The table lists the density and lattice parameter a of 13 crystals with the rock-salt structure, calculated with PET-MAD-S 1.6+D3(BJ) in UPET. No calculation is needed for the mean atomic mass, which follows from the formula.

```
crystal,mean atomic mass (u),density (g/cm³),a (Å)
AgI,117,6.9,6.10
AgBr,94,6.6,5.75
BaS,85,4.3,6.39
CsCl,84,3.3,6.94
CsF,76,4.7,5.98
LiI,67,4.3,5.92
SrS,60,3.7,6.02
NaBr,51,3.3,5.89
ZnO,41,7.1,4.25
ScN,29,4.4,4.46
LiCl,21,2.2,5.07
NaF,21,2.9,4.57
AlN,20,4.2,4.02
```

In most cases, the crystal with the higher mean atomic mass also has the larger lattice parameter a. This does not hold for AgBr and SrS. The mean atomic mass of AgBr, 94 u, exceeds the 60 u of SrS, but the lattice parameter a of AgBr is smaller: 5.75 Å against 6.02 Å. CsCl has the largest lattice parameter a in the table, 6.94 Å, and AlN the smallest, 4.02 Å.